Set: 14 crystals of space group P-6m2 that contain carbon. Quantities: mean nearest-neighbour distance, density and Fermi velocity. Source: PBE calculations in VASP 6.6.1.

\begin{tabular}{lrrr}
\hline
crystal & mean nearest-neighbour distance (Å) & density (g/cm³) & mean Fermi velocity (×10⁵ m/s) \\
\hline
AlBC & 1.965 & 2.8 & 9.972 \\
TiTaC2 & 2.119 & 8.3 & 5.794 \\
Ta2SeC & 2.392 & 13.0 & 2.914 \\
V2CO & 2.083 & 6.0 & 2.143 \\
CoBC & 1.850 & 5.8 & 1.915 \\
W2SiC & 2.304 & 13.4 & 4.786 \\
HfTaC2 & 2.181 & 11.4 & 6.078 \\
GaBC & 1.976 & 4.7 & 7.370 \\
TaWBC & 2.159 & 12.2 & 5.877 \\
HfWC2 & 2.153 & 12.0 & 7.021 \\
MnBC & 1.882 & 5.3 & 4.709 \\
Ta2CN & 2.249 & 14.3 & 3.873 \\
TiWC2 & 2.085 & 8.8 & 5.914 \\
FeBC & 1.860 & 5.5 & 3.984 \\
\hline
\end{tabular}

In most cases, where the density is higher, the mean nearest-neighbour distance is larger. Compare CoBC and AlBC. CoBC has the higher density, 5.8 g/cm³ against 2.8 g/cm³. Its mean nearest-neighbour distance, 1.850 Å, is still smaller than the 1.965 Å of AlBC. The density is highest for Ta2CN and lowest for AlBC. The two values are 14.3 g/cm³ and 2.8 g/cm³.